# Table of band gap, density and volume per atom for crystals of three elements

This entry records band gap, density and volume per atom of 10 crystals of three elements. The values were calculated with HSE06, using VASP 6.6.1. The mean atomic mass needed no calculation beyond the formula.

| crystal | band gap (eV) | density (g/cm³) | mean atomic mass (u) | volume per atom (Å³) |
|---|---|---|---|---|
| KNbS3 (cubic perovskite) | 0.0 | 3.36 | 45.6 | 22.558 |
| HgPbTe2 (P-4m2) | 0.5 | 6.62 | 165.7 | 41.606 |
| MgAs3P (Pc) | 0.7 | 4.16 | 56.0 | 22.366 |
| AgGaS2 (I-42d) | 2.3 | 4.62 | 60.4 | 21.706 |
| SrCa2Te3 (Immm) | 2.4 | 4.46 | 91.8 | 34.199 |
| MgVSe2 (C2/m) | 2.5 | 4.92 | 58.3 | 19.674 |
| MgZn2O3 (P-3m1) | 3.7 | 5.83 | 33.8 | 9.645 |
| BaLi2O2 (I4_1/amd) | 4.3 | 3.87 | 36.6 | 15.729 |
| LuGaO3 (cubic perovskite) | 4.6 | 9.01 | 58.5 | 10.787 |
| SnSiO4 (P6_3mc) | 5.0 | 2.64 | 35.1 | 22.085 |

On the whole, a larger band gap went with a smaller volume per atom in this table. Against this tendency, SnSiO4 had a larger band gap than MgZn2O3 (5.0 eV and 3.7 eV) but a larger volume per atom (22.085 Å³ and 9.645 Å³). Likewise, SrCa2Te3 had a larger band gap than MgAs3P (2.4 eV against 0.7 eV), while the volume per atom of SrCa2Te3 (34.199 Å³) was larger than that of MgAs3P (22.366 Å³). Of the crystals listed, SnSiO4 had the largest band gap, 5.0 eV, and KNbS3 the smallest band gap, 0.0 eV. A mean band gap of 4.4 eV was found for the 4 crystals that contain oxygen, and of 1.4 eV for the others.